# Data set of crystals of three elements with mean nearest-neighbour distance and density

With MACE-MPA-0 in MACE 0.3.16, the mean nearest-neighbour distance and density were calculated for 7 crystals of three elements. The table collects the results. The mean atomic mass is not a result of the calculations. It follows directly from the chemical formula.

| crystal | structure | mean nearest-neighbour distance (Å) | mean atomic mass (u) | density (g/cm³) |
|---|---|---|---|---|
| V3Fe3Co2 | P-4m2 | 2.4594 | 55 | 7.6 |
| Mn2NiSi | I-4m2 | 2.4966 | 49 | 7.2 |
| V2GaC | P6_3/mmc | 2.1873 | 46 | 6.4 |
| GaCuO2 | Pna2_1 | 1.8955 | 41 | 5.5 |
| MgMnGe | P4/nmm | 2.6166 | 51 | 5.0 |
| MgCd2Te3 | Pm | 2.8479 | 105 | 4.8 |
| Rb5AgTe3 | P-62m | 3.2855 | 102 | 3.4 |

Crystals with a higher density mostly have a smaller mean nearest-neighbour distance, though not every pair follows this. One exception is V3Fe3Co2: its density is higher than that of GaCuO2 (7.6 g/cm³ against 5.5 g/cm³), yet its mean nearest-neighbour distance is larger, at 2.4594 Å against 1.8955 Å. Of all entries, V3Fe3Co2 has the highest density (7.6 g/cm³) and Rb5AgTe3 the lowest (3.4 g/cm³).